# Table of mean nearest-neighbour distance, formation energy and density for crystals that contain rhenium

The table lists the mean nearest-neighbour distance, formation energy and density of 13 crystals that contain rhenium, calculated with optB86b-vdW in VASP. The mean atomic mass follows from the chemical formula alone.

| crystal | structure | mean nearest-neighbour distance (Å) | mean atomic mass (u) | formation energy (eV/atom) | density (g/cm³) |
|---|---|---|---|---|---|
| ReMoSe2S2 | P-6m2 | 2.4790 | 84.0 | -0.5712 | 7.47 |
| ReWMo2P4I4 | Pm | 2.5204 | 99.5 | -0.0673 | 7.51 |
| ReMoP2I2 | Pmc2_1 | 2.5008 | 99.7 | -0.0522 | 7.54 |
| ReWS4 | P-3m1 | 2.4083 | 83.0 | -0.6930 | 7.76 |
| ReWTe2S2 | P3m1 | 2.5210 | 114.9 | -0.2550 | 8.96 |
| ReAsF | P-6m2 | 2.4909 | 93.4 | -0.1806 | 10.44 |
| ReGe2 | C2/m | 2.5612 | 110.5 | -0.0092 | 11.20 |
| Ni2ReSi | Heusler | 2.5012 | 82.9 | 0.1067 | 11.43 |
| ReGe2 | I4/mmm | 2.7062 | 110.5 | 0.1958 | 11.99 |
| ZrHfRe2Si2 | P-62m | 2.5824 | 116.4 | -0.7772 | 12.18 |
| ZrHfRe2Si2 | Pm | 2.5809 | 116.4 | -0.7768 | 12.18 |
| ZrHfRe2Si2 | Amm2 | 2.5843 | 116.4 | -0.7765 | 12.18 |
| Pt3Re | I4/mmm | 2.7515 | 192.9 | -0.0490 | 21.27 |

A larger mean nearest-neighbour distance mostly goes with a higher mean atomic mass in this table. ReGe2 (I4/mmm) has a larger mean nearest-neighbour distance than ZrHfRe2Si2 (Pm), 2.7062 Å against 2.5809 Å. Its mean atomic mass is nevertheless lower, 110.5 u against 116.4 u.

Whether all of these crystals can be made is not shown by the calculations. Some exist only on paper.